## Mean nearest-neighbour distance and effective electron mass of crystals of space group Pm

This table holds mean nearest-neighbour distance and effective electron mass for 8 crystals of space group Pm. The values come from PBEsol calculations run in GPAW 26.7.0. Mean atomic masses are listed for reference. They follow from the formula alone.

```
crystal,mean nearest-neighbour distance (Å),mean atomic mass (u),electron mass (mₑ)
Cs4ZnHgCl8,2.6707,77.2,0.759
Zr2SiGeO8,1.9050,34.3,0.520
HfSi3GeSnN8,1.8033,40.4,0.368
Ga4TeSeS2,2.3929,68.7,0.322
Si3Sn3N8,1.8203,39.5,0.291
LiAuH2S2,1.7164,45.0,0.235
Al3InSb2As2,2.5331,73.6,0.117
MgZnCd2Se4,2.5197,78.8,0.100
```

No crystal here exceeds the mean nearest-neighbour distance of Cs4ZnHgCl8, which is 2.6707 Å, and none falls below that of LiAuH2S2, which is 1.7164 Å. There is a tendency for the mean atomic mass to be higher in crystals whose mean nearest-neighbour distance is larger. An exception appears with Zr2SiGeO8 (mean nearest-neighbour distance 1.9050 Å, mean atomic mass 34.3 u) and LiAuH2S2 (mean nearest-neighbour distance 1.7164 Å, mean atomic mass 45.0 u): the crystal with the larger mean nearest-neighbour distance, Zr2SiGeO8, has the lower mean atomic mass.